This table brings together the band gaps of 12 crystals of space group I-42d. The numbers come from calculations with PBEsol in FLEUR MaX-R8.1. The crystal structures were relaxed beforehand with r2SCAN. The mean atomic mass listed for each crystal is fixed by its formula and is not an outcome of the calculations.

| crystal | mean atomic mass (u) | band gap (eV) |
|---|---|---|
| MgSiP2 | 28.6 | 1.219 |
| CuPN2 | 30.6 | 1.780 |
| BeGeAs2 | 57.9 | 0.619 |
| ZnSnP2 | 61.5 | 0.759 |
| AlCuSe2 | 62.1 | 0.918 |
| InAgS2 | 71.7 | 0.302 |
| LiGaTe2 | 83.0 | 1.675 |
| CdGeAs2 | 83.7 | 0.000 |
| InAuS2 | 94.0 | 0.000 |
| ZnSnSb2 | 106.9 | 0.000 |
| GeSn3 | 107.2 | 0.000 |
| Sn3Sb | 119.5 | 0.000 |

For the 3 entries that contain phosphorus, the mean band gap comes to 1.253 eV, while the remaining crystals average 0.390 eV. The band gap and the mean atomic mass pull in opposite directions. A larger band gap usually means a lower mean atomic mass. An exception to this trend shows up with LiGaTe2 and BeGeAs2. Although LiGaTe2 has the larger band gap of the two (1.675 eV against 0.619 eV), its mean atomic mass is higher, at 83.0 u against 57.9 u.